# A table of films that contain nitrogen with their band gap and mean nearest-neighbour distance

We start from a table of 7 films that contain nitrogen. The columns give the band gap and mean nearest-neighbour distance, which were obtained from PBE+D3 calculations run in CP2K.

| crystal | crystal structure | film | band gap (eV) | mean nearest-neighbour distance (Å) |
|---|---|---|---|---|
| Ga2AsN(11-20) | R3m | 7.3 Å | 0.50 | 2.067 |
| CaN2(100) | I4/mmm | 5.4 Å | 0.00 | 1.634 |
| AlNO4(100) | I-4 | 6.9 Å | 2.35 | 1.410 |
| Ga2In2SbAsN2(11-20) | – | 8 Å, Sb at the surface | 0.43 | 2.123 |
| Ge3N4(0001) | P6_3/m | 4.6 Å | 0.34 | 1.806 |
| GaInAsN(11-20) | – | 8 Å, As at the surface | 0.55 | 2.102 |
| Ga2In2AsPN2(11-20) | – | 8 Å, P at the surface | 0.60 | 2.089 |

In this set of crystals, knowing the band gap tells us little about the mean nearest-neighbour distance. The mean nearest-neighbour distance ranges from 1.410 Å for AlNO4(100) up to 2.123 Å for Ga2In2SbAsN2(11-20).